Survey of longitudinal speed of sound and elastic constant C33 across crystals of space group P3m1 that contain carbon

The table below gives the longitudinal speed of sound and elastic constant C33 of 9 crystals of space group P3m1 that contain carbon, calculated with r2SCAN in VASP 6.6.1.

| crystal | longitudinal speed of sound (km/s) | C33 (GPa) |
|---|---|---|
| InSiCN | 7.54 | 439.70 |
| TiNb2SiC4 | 7.43 | 227.86 |
| Si3C | 8.99 | 345.94 |
| Si2C | 9.59 | 402.72 |
| Si5C | 9.06 | 284.53 |
| AlSiCN | 11.50 | 460.09 |
| GeC | 8.28 | 471.67 |
| HfWC | 5.36 | 500.76 |
| SiC | 12.14 | 561.37 |

Within this set, knowing the elastic constant C33 of a crystal says little about its longitudinal speed of sound.